The table gives calculated density and volume per atom for 15 crystals of space group C2/m. The calculations were done in the unnamed plane-wave code at the PBEsol level. Only the mean atomic mass is not a calculated result here. It follows from the formula alone.

| crystal | mean atomic mass (u) | density (g/cm³) | volume per atom (Å³) |
|---|---|---|---|
| Si3GeO8 | 24 | 4.79 | 8.23 |
| Ti3Al2N5 | 27 | 4.97 | 8.94 |
| YAlGa6N8 | 40 | 6.71 | 10.00 |
| YScN2 | 40 | 5.26 | 12.77 |
| La2AlGaO6 | 47 | 6.95 | 11.24 |
| LaYO3 | 55 | 6.23 | 14.70 |
| Ge3C | 57 | 5.78 | 16.51 |
| ZrHfTiN3 | 60 | 9.14 | 10.89 |
| SiGe3 | 61 | 4.64 | 21.99 |
| TaZnCdN3 | 67 | 9.66 | 11.48 |
| Ge3Se2S | 68 | 5.46 | 20.67 |
| VAg4 | 96 | 9.84 | 16.28 |
| ZrHfCu | 111 | 9.99 | 18.47 |
| WAs2 | 111 | 11.07 | 16.68 |
| In2NiAu | 121 | 10.38 | 19.41 |

When we compare the volume per atom with the mean atomic mass, we see that a larger volume per atom usually comes with a higher mean atomic mass. One case that goes against this is SiGe3 compared with WAs2. With a volume per atom of 21.99 Å³ against 16.68 Å³, SiGe3 has the larger volume per atom, but its mean atomic mass of 61 u is lower than the 111 u of WAs2. Likewise, for YScN2 and ZrHfTiN3 the volume per atom is larger for YScN2 (12.77 Å³ against 10.89 Å³), but the mean atomic mass does not go along with it: 40 u for YScN2 is lower than 60 u for ZrHfTiN3.